Table of estimated Vickers hardness, density and transverse speed of sound, calculated with rev-vdW-DF2 in CP2K 2026.2, covering 7 crystals that contain boron.

<table>
<tr><th>crystal</th><th>structure</th><th>estimated Vickers hardness (GPa)</th><th>density (g/cm³)</th><th>transverse speed of sound (km/s)</th></tr>
<tr><td>In2BP3</td><td>I-4m2</td><td>6</td><td>4.4</td><td>2.892</td></tr>
<tr><td>BSb</td><td>zinc blende</td><td>13</td><td>6.0</td><td>3.762</td></tr>
<tr><td>BAs</td><td>zinc blende</td><td>19</td><td>5.1</td><td>4.926</td></tr>
<tr><td>B3AsP2</td><td>Imm2</td><td>23</td><td>3.8</td><td>6.291</td></tr>
<tr><td>BP</td><td>zinc blende</td><td>25</td><td>3.0</td><td>7.394</td></tr>
<tr><td>BP</td><td>wurtzite</td><td>25</td><td>3.0</td><td>7.436</td></tr>
<tr><td>BN</td><td>zinc blende</td><td>57</td><td>3.5</td><td>10.467</td></tr>
</table>

On the whole, crystals with a higher estimated Vickers hardness have a lower density, though not without exception. Compare BN with BP (zinc blende): BN has the higher estimated Vickers hardness (57 GPa against 25 GPa) but the higher density (3.5 g/cm³ against 3.0 g/cm³). Moving one element down its group gives BN 3.5 g/cm³, BP (zinc blende) 3.0 g/cm³, BAs 5.1 g/cm³, BSb 6.0 g/cm³, with the density changing direction along the way. Mean density: 3.5 g/cm³ for the 4 crystals that contain phosphorus, 4.9 g/cm³ for the rest.